Crystals that contain tellurium: mean nearest-neighbour distance and density

For 10 crystals that contain tellurium, the mean nearest-neighbour distance and density were calculated with SevenNet-l3i5 in SevenNet 0.13.0 and are given in the table.

| crystal | mean nearest-neighbour distance (Å) | density (g/cm³) |
|---|---|---|
| Ba2FeTeO6 (Fm-3m) | 2.182 | 6.4 |
| MnTe (R-3m) | 2.877 | 6.4 |
| GaSbTe3 (Immm) | 3.071 | 6.3 |
| GeTe (rock salt) | 3.006 | 6.1 |
| CdCu2GeTe4 (I-4) | 2.634 | 5.8 |
| Ag2GeTeS2 (Imm2) | 2.426 | 5.1 |
| BaTe (rock salt) | 3.528 | 5.0 |
| Zn3TeSeS (P3m1) | 2.466 | 4.9 |
| Sr4Te3Se (Pm-3m) | 3.313 | 4.6 |
| LiInTe2 (I-42d) | 2.794 | 4.6 |

No clear link between mean nearest-neighbour distance and density appears here.